For 10 crystals that contain palladium, the table gives mean nearest-neighbour distance and density of states near the Fermi level as calculated with r2SCAN in VASP 6.6.1. The mean atomic mass follows directly from each formula.

```
crystal,mean atomic mass (u),mean nearest-neighbour distance (Å),DOS within 0.2 eV of the Fermi level (states/eV per atom)
AgAu3Pd2 (C2/m),152,2.846,0.3
CuPdO2 (R-3m),50,1.960,0.8
TaPd (P4/nmm),144,2.699,0.5
PdRuGe2 (Pmc2_1),88,2.477,0.1
MnCoPdPt (Pmm2),104,2.668,0.7
Pd3IrSi4 (P4mm),78,2.439,0.2
TiPdSi2 (P2_1/m),53,2.426,0.3
CoPd5Ge3 (Amm2),90,2.438,0.5
LiPd (CsCl type),57,2.565,0.3
SrPd2BiAs (I4mm),117,2.745,0.4
```

In most cases, the crystals with the larger mean nearest-neighbour distance also have the higher mean atomic mass. LiPd and CoPd5Ge3 run against this: LiPd has the larger mean nearest-neighbour distance (2.565 Å against 2.438 Å), yet its mean atomic mass is lower (57 u against 90 u). The mean nearest-neighbour distance is largest for AgAu3Pd2 and smallest for CuPdO2, at 2.846 Å and 1.960 Å.